Crystals of four elements: computed density and volume per atom

The density and volume per atom of 6 crystals of four elements, calculated at the PET-MAD-S 1.6 level with UPET, are listed in the table. The values of the mean atomic mass are derived from the composition alone and are not results of the calculations.

| crystal | structure | density (g/cm³) | mean atomic mass (u) | volume per atom (Å³) |
|---|---|---|---|---|
| TiVCo2Si2 | Pmn2_1 | 6.178 | 45.5 | 12.22 |
| KNaAlIn | F-43m | 3.244 | 51.0 | 26.09 |
| YNbCS | R3m | 5.907 | 56.5 | 15.87 |
| Mg2Zn2Te3Se | Pmm2 | 4.547 | 80.1 | 29.27 |
| Au4SiPbP4 | Amm2 | 9.362 | 114.7 | 20.35 |
| Pb5Te2SeS2 | I4mm | 7.612 | 143.4 | 31.29 |

The largest volume per atom is found for Pb5Te2SeS2 (31.29 Å³), the smallest for TiVCo2Si2 (12.22 Å³). Crystals with a larger volume per atom tend to show a higher mean atomic mass as well. One counterexample is found in KNaAlIn, whose volume per atom is larger than that of YNbCS (26.09 Å³ against 15.87 Å³) while its mean atomic mass is lower (51.0 u against 56.5 u).

Calculations of this kind do not indicate whether all of the listed crystals can be prepared, and some have been proposed only in theory.